Data: surface energy, density of states near the Fermi level and work function of 14 films with (100) faces, each value calculated in GPAW with PBEsol.

| crystal | crystal structure | film | surface energy (J/m²) | DOS within 0.2 eV of the Fermi level (states/eV per atom) | work function (eV) |
|---|---|---|---|---|---|
| Be3Ni(100) | I4/mmm | 7.8 Å | 2.537 | 0.312 | 4.7 |
| ZrHfTi4N6(100) | C2/m | 9.2 Å | 2.965 | 0.348 | 3.4 |
| W3Si4Ge2(100) | C2/m | 6.0 Å | 2.658 | 0.409 | 5.0 |
| NiPdSiGe(100) | Pmn2_1 | 6.9 Å | 1.640 | 0.414 | 4.6 |
| CaNi2Si2(100) | I4/mmm | 5.9 Å | 1.554 | 0.531 | 3.9 |
| Hf4CN(100) | Cmmm | 11.3 Å | 2.613 | 0.656 | 3.6 |
| NbS2(100) | rutile | 12.0 Å | 0.573 | 0.729 | 5.5 |
| Mn2Cu3(100) | C2/m | 7.3 Å | 2.112 | 0.823 | 4.2 |
| Ni3Mo(100) | Pmmn | 4.2 Å | 2.516 | 0.842 | 5.1 |
| V2Al5(100) | P4/mbm | 13.4 Å | 2.130 | 0.877 | 4.2 |
| HfNi4W(100) | C2/m | 7.8 Å | 2.632 | 0.924 | 5.0 |
| VCo2MoSi2(100) | Pmn2_1 | 5.3 Å | 3.260 | 1.149 | 4.8 |
| Y3Au2(100) | P4/mbm | 8.0 Å | 1.310 | 1.152 | 3.5 |
| TiTa(100) | Cmmm | 4.9 Å | 2.187 | 1.372 | 3.7 |

In this table, the density of states near the Fermi level and the surface energy show no clear relation. For the 3 crystals that contain hafnium, the surface energy averages 2.737 J/m², compared with 2.043 J/m² for all others. The highest surface energy belongs to VCo2MoSi2(100) (3.260 J/m²), the lowest surface energy to NbS2(100) (0.573 J/m²). With density of states near the Fermi level values of 1.149 states/eV per atom and 1.152 states/eV per atom, VCo2MoSi2(100) and Y3Au2(100) are nearly alike in this respect, yet their surface energy is 3.260 J/m² and 1.310 J/m², respectively.